For 12 crystals that contain titanium, we calculated density, electron–phonon coupling constant and density of states near the Fermi level with r2SCAN in the unnamed plane-wave code. The results are in the table.

```
crystal            density (g/cm³)  electron–phonon coupling λ  DOS within 0.2 eV of the Fermi level (states/eV per atom)
Ti3W5 (Im-3m)                 14.0                       0.906                                                       1.25
Ti2CuMo (Heusler)              7.1                       0.337                                                       0.76
Ti4Al3 (P6/mmm)                4.0                       0.249                                                       0.53
TiAl (I4_1/amd)                3.8                       0.189                                                       0.48
Ti2AlN (R-3m)                  4.3                       0.313                                                       0.44
TiTa3N4 (P-6m2)               12.7                       0.616                                                       0.44
HfTi2TaN4 (Pmm2)              10.3                       0.576                                                       0.42
Ti3N2 (R-3m)                   5.1                       0.334                                                       0.41
Ti2WSi2 (P4/mbm)               7.6                       0.247                                                       0.37
Hf3TiN4 (Pm-3m)               11.9                       1.068                                                       0.37
Ti2GaC (P6_3/mmc)              5.4                       0.184                                                       0.32
TiWSi4 (F222)                  7.0                       0.281                                                       0.28
```

The density and the electron–phonon coupling constant mostly go together: a higher density usually means a larger electron–phonon coupling constant. Not all crystals follow this. Ti2WSi2 has a higher density than Ti3N2, 7.6 g/cm³ against 5.1 g/cm³. Its electron–phonon coupling constant, 0.247, is still smaller than the 0.334 of Ti3N2. The electron–phonon coupling constant is largest for Hf3TiN4, with 1.068, and smallest for Ti2GaC, with 0.184. For the 3 crystals that contain aluminium, the electron–phonon coupling constant averages 0.250. The remaining crystals average 0.505.